Crystals of the Cu3Au type: degree of spin polarisation near the Fermi level, maximum atomic spin moment and density of states near the Fermi level

The table below lists 6 crystals of the Cu3Au type with their degree of spin polarisation near the Fermi level, maximum atomic spin moment and density of states near the Fermi level, all calculated with LDA in GPAW.

```
crystal,degree of spin polarisation (%),max. spin moment of an atom (μB),DOS within 0.2 eV of the Fermi level (states/eV per atom)
Co3Pt,50,1.64,1.27
Fe3Si,52,1.49,1.41
Fe3Pd,33,1.78,1.73
VAu3,40,2.31,0.94
MnZn3,14,1.82,0.48
AlFe3,4,1.99,0.99
```

Fe3Pd has the highest density of states near the Fermi level in the table at 1.73 states/eV per atom, and MnZn3 the lowest density of states near the Fermi level at 0.48 states/eV per atom. The maximum atomic spin moment and the density of states near the Fermi level tend to move in opposite directions in this table. An exception to this is Fe3Pd compared with Co3Pt. Its maximum atomic spin moment is larger (1.78 μB against 1.64 μB), and still its density of states near the Fermi level (1.73 states/eV per atom) is higher than that of Co3Pt (1.27 states/eV per atom). For the 3 crystals that contain iron, the mean density of states near the Fermi level comes to 1.38 states/eV per atom, compared with 0.90 states/eV per atom for all other entries.